Crystals of space group Cmcm that contain nitrogen: density and mean nearest-neighbour distance

For this exercise I calculated the density and mean nearest-neighbour distance of 17 crystals of space group Cmcm that contain nitrogen with PET-MAD-S 1.6, running UPET 0.3.1, and collected the results in the table below. Only the mean atomic mass is not a calculated result here. The formula determines it.

\begin{tabular}{lrrr}
\hline
crystal & density (g/cm³) & mean nearest-neighbour distance (Å) & mean atomic mass (u) \\
\hline
Hf3AlN & 11.531 & 2.36 & 115.29 \\
InPb2N & 9.594 & 2.62 & 135.81 \\
Hf3N2O3 & 9.083 & 2.09 & 76.44 \\
Zr2HfCN2 & 9.020 & 2.28 & 66.83 \\
Nb2MoN3 & 8.538 & 2.19 & 53.96 \\
GaIn2N3 & 7.011 & 2.05 & 56.90 \\
Sr2AuN & 6.815 & 2.70 & 96.55 \\
V3GeN & 6.773 & 2.10 & 47.89 \\
Zn2InN & 6.715 & 2.24 & 64.90 \\
YIn2N3 & 6.423 & 2.20 & 60.09 \\
InCu2N & 6.376 & 2.08 & 63.98 \\
Ca2AuN & 6.115 & 2.52 & 72.78 \\
YSc3GaN5 & 5.144 & 2.18 & 36.35 \\
Sc2InN3 & 4.951 & 2.14 & 41.13 \\
Mg2InN & 4.362 & 2.31 & 44.36 \\
Ca2InN & 3.949 & 2.52 & 52.25 \\
TiAl2N3 & 3.865 & 1.93 & 23.98 \\
\hline
\end{tabular}

Crystals with a higher density mostly have a higher mean atomic mass as well. Not every pair fits. The mean atomic mass of Nb2MoN3 is lower than that of Ca2AuN (53.96 u against 72.78 u), although the density of Nb2MoN3 is higher (8.538 g/cm³ against 6.115 g/cm³).

The volume per atom is 19.76 Å³ for Ca2AuN and 10.50 Å³ for Nb2MoN3. This is why Ca2AuN is less dense than Nb2MoN3 despite its heavier atoms: density is mean atomic mass divided by volume per atom. No crystal in the table has a density above that of Hf3AlN (11.531 g/cm³) or below that of TiAl2N3 (3.865 g/cm³).